### Crystals of three elements: volume per atom, band gap and density

For 7 crystals of three elements, the volume per atom, band gap and density were computed at the WC level with SIESTA 5.4.2. The results are collected in the table.

| crystal | volume per atom (Å³) | band gap (eV) | density (g/cm³) |
|---|---|---|---|
| ZrHfO4 (I-4m2) | 14.08 | 3.933 | 6.6 |
| TiNbB4 (P6/mmm) | 8.82 | 0.000 | 5.8 |
| BaTiO3 (P4mm) | 12.73 | 1.759 | 6.1 |
| Cd4PbS5 (C2/m) | 20.95 | 0.558 | 6.5 |
| PbTiO3 (cubic perovskite) | 12.16 | 1.574 | 8.3 |
| Ga3InSb4 (R3m) | 30.64 | 0.000 | 5.5 |
| Ga3Sb2As (P3m1) | 27.08 | 0.000 | 5.4 |

The density is mostly higher where the band gap is larger. Against this trend, the density of ZrHfO4 (6.6 g/cm³) is lower than that of PbTiO3 (8.3 g/cm³), even though the band gap of ZrHfO4 (3.933 eV) is larger than that of PbTiO3 (1.574 eV). When the 3 crystals that contain oxygen are taken separately, their mean band gap is 2.422 eV, against 0.140 eV for all others.

It is usual for band gaps from WC to fall below the measured ones.